Each row gives the calculated maximum shift of a host atom and defect formation energy of one of 12 point defects in crystals that contain strontium (SevenNet-0, SevenNet 0.13.0).

```
crystal     crystal structure                                                                         defect  max. shift of a host atom (Å)  defect formation energy (eV)
SrAlGa                  P-6m2                                              Al interstitial, cell of 25 atoms                          0.909                         0.464
BaSrTi2O6                I4mm                                               O interstitial, cell of 31 atoms                          0.666                         1.384
BaSrNb2O6              P4/mmm                                                   Nb vacancy, cell of 29 atoms                          0.449                         1.770
Sr2MgH6                 P-3m1                                                   Sr vacancy, cell of 26 atoms                          0.391                         3.071
SrMn2As2                P-3m1  As-on-Mn antisite, −1.6% biaxial strain in the (0001) plane, cell of 30 atoms                          0.350                         0.366
Sr2CuAsO6               Fm-3m                                               O interstitial, cell of 41 atoms                          0.337                         3.361
SrSc2O4                  Cmcm                                                   Sc vacancy, cell of 41 atoms                          0.321                        11.902
SrSnO3                   Imma                                            Sr-on-Sn antisite, cell of 30 atoms                          0.229                         2.294
SrSi2                    R-3m                                                   Si vacancy, cell of 35 atoms                          0.154                         1.932
Sr2AsH                 P4/mmm                                                    H vacancy, cell of 31 atoms                          0.125                         0.844
SrTiO3       cubic perovskite                                                   Sr vacancy, cell of 39 atoms                          0.085                         7.805
Sr2AgPtAs2              P-6m2                                                   Pt vacancy, cell of 23 atoms                          0.054                         1.075
```

These data show no clear trend of maximum shift of a host atom with defect formation energy. The maximum shift of a host atom is largest for the Al interstitial in SrAlGa, at 0.909 Å, and smallest for the Pt vacancy in Sr2AgPtAs2, at 0.054 Å. The defects are neutral, and their energies are for atoms exchanged with the pure elements.